This table gives calculated elastic constant C12, linear thermal expansion coefficient at 300 K, mean nearest-neighbour distance and heat capacity at 300 K of 12 crystals that contain iridium. The calculations were done with PBEsol in VASP.

```
crystal            C12 (GPa)  linear thermal expansion at 300 K (×10⁻⁶/K)  mean nearest-neighbour distance (Å)  isobaric heat capacity at 300 K (J/(K·mol of atoms))
TaRh2Ir (P4/mmm)       237.2                                            7                               2.7228                                                 24.28
NiIrRu2 (P-6m2)        212.4                                            7                               2.5700                                                 24.36
IrRu2 (CdI2 type)      206.7                                            7                               2.6451                                                 24.53
Ga2IrRu (Heusler)      168.2                                            9                               2.5990                                                 24.25
TiAlIrRu (F-43m)       148.9                                            6                               2.6139                                                 22.49
LaIr2Si2 (I4/mmm)      139.3                                            7                               2.5640                                                 22.92
LiGa2Ir (Heusler)      130.7                                           13                               2.6051                                                 23.52
Al3PtRhIr (P4mm)       114.4                                           10                               2.5953                                                 23.24
Li2GaIr (F-43m)         93.0                                           12                               2.5622                                                 21.94
IrAsSe (P2_13)          82.0                                            6                               2.4527                                                 23.12
IrSbS (P2_13)           80.8                                            6                               2.4606                                                 22.74
LaIrSi3 (I4mm)          74.0                                            8                               2.5256                                                 22.81
```

TaRh2Ir has the highest elastic constant C12 in the table (237.2 GPa), and LaIrSi3 has the lowest elastic constant C12 (74.0 GPa). Crystals with larger mean nearest-neighbour distances mostly have higher elastic constants C12 as well. Compare TiAlIrRu and NiIrRu2. With 2.6139 Å, the mean nearest-neighbour distance of TiAlIrRu is larger than the 2.5700 Å of NiIrRu2, yet its elastic constant C12, 148.9 GPa, is lower than 212.4 GPa. NiIrRu2 and LaIr2Si2 have nearly the same mean nearest-neighbour distance (2.5700 Å and 2.5640 Å) but clearly different elastic constants C12 (212.4 GPa and 139.3 GPa).